We calculated the mean nearest-neighbour distance and density of states near the Fermi level of 17 crystals that contain palladium with PBEsol. The runs were done in GPAW. The table below collects the results.

| crystal | structure | mean nearest-neighbour distance (Å) | DOS within 0.2 eV of the Fermi level (states/eV per atom) |
|---|---|---|---|
| PdIrO2 | R-3m | 2.013 | 0.30 |
| NiPdPtSi | Pmc2_1 | 2.348 | 0.56 |
| Ni2Pd2SiGe3 | Pm | 2.366 | 0.33 |
| PdRu5SiGe2 | Amm2 | 2.412 | 0.86 |
| PdPtSi | Amm2 | 2.446 | 0.21 |
| FeCo2Pd | P2_1/m | 2.474 | 1.08 |
| Cu2PdSn | P-6m2 | 2.481 | 0.44 |
| Pd6SiGe2 | P-6 | 2.481 | 0.21 |
| YPd3Ge | P4mm | 2.505 | 0.54 |
| CoNiPd2 | Cm | 2.527 | 1.14 |
| CuPd2Sn | P-6m2 | 2.599 | 0.41 |
| ZnAl4Ag2Pd | Amm2 | 2.631 | 0.24 |
| CuPd2Bi | P-6m2 | 2.633 | 0.44 |
| MnFe2Pd5Pt2 | P4mm | 2.648 | 1.02 |
| AgPd3 | Cmmm | 2.745 | 1.15 |
| LiInAgPd | F-43m | 2.758 | 0.33 |
| Ca2CdPd2 | Immm | 2.815 | 0.41 |

We find no clear trend between the mean nearest-neighbour distance and the density of states near the Fermi level.